### Point defects in crystals that contain palladium: maximum atomic spin moment and density of states near the Fermi level

For 11 point defects in crystals that contain palladium, the maximum atomic spin moment and density of states near the Fermi level listed here come from calculations with PBEsol, carried out in VASP 6.6.1.

```
crystal       crystal structure                                                                   defect  max. spin moment of an atom (μB)  DOS within 0.4 eV of the Fermi level (states/eV per atom)
LiMnPd2                 Heusler                                               Bi-doped, cell of 32 atoms                              3.86                                                       0.37
MnPdGe                    P-62m                                               Fe-doped, cell of 27 atoms                              3.37                                                       0.49
Mn2PdIr                    C2/m                                             Mn vacancy, cell of 31 atoms                              3.26                                                       0.96
Fe3Ni4Pd3Pt2               P2/m                                                                   25% Cu                              3.10                                                       0.93
AlFeCu3Pd3                P-4m2                                                                 8.33% Ga                              3.07                                                       0.63
Ni5Pd2Pt                 P4/mmm                                                                   25% Fe                              2.87                                                       1.33
Fe2NiPd                  P4/mmm                                                                   25% Co                              2.72                                                       0.84
Fe6Co3Ni2Pd                Cmmm  Pd-on-Fe antisite (next to 4 Co, 4 Fe, 2 Ni and 2 Pd), cell of 24 atoms                              2.69                                                       1.02
Fe12PdPt3                I4/mmm                               Pt vacancy (site 2 of 2), cell of 31 atoms                              2.65                                                       1.18
Co2Pd                      Immm                                                                   25% Ni                              1.83                                                       1.06
CoNi9Pd2                 P4/mmm                               Ni vacancy (site 2 of 4), cell of 47 atoms                              1.79                                                       1.43
```

In most cases, the crystals with the larger maximum atomic spin moment turn out to be the ones with the lower density of states near the Fermi level. Not every crystal follows suit. Although the Mn vacancy in Mn2PdIr exceeds AlFeCu3Pd3 with 8.33% Ga in maximum atomic spin moment, with 3.26 μB against 3.07 μB, its density of states near the Fermi level of 0.96 states/eV per atom is higher than that of AlFeCu3Pd3 with 8.33% Ga, which is 0.63 states/eV per atom.

A mean density of states near the Fermi level of 0.61 states/eV per atom for the 3 crystals that contain manganese stands against 1.05 states/eV per atom for all the others. Of all the crystals listed, the Ni vacancy in CoNi9Pd2 has the highest density of states near the Fermi level, namely 1.43 states/eV per atom, and Bi-doped LiMnPd2 the lowest, namely 0.37 states/eV per atom.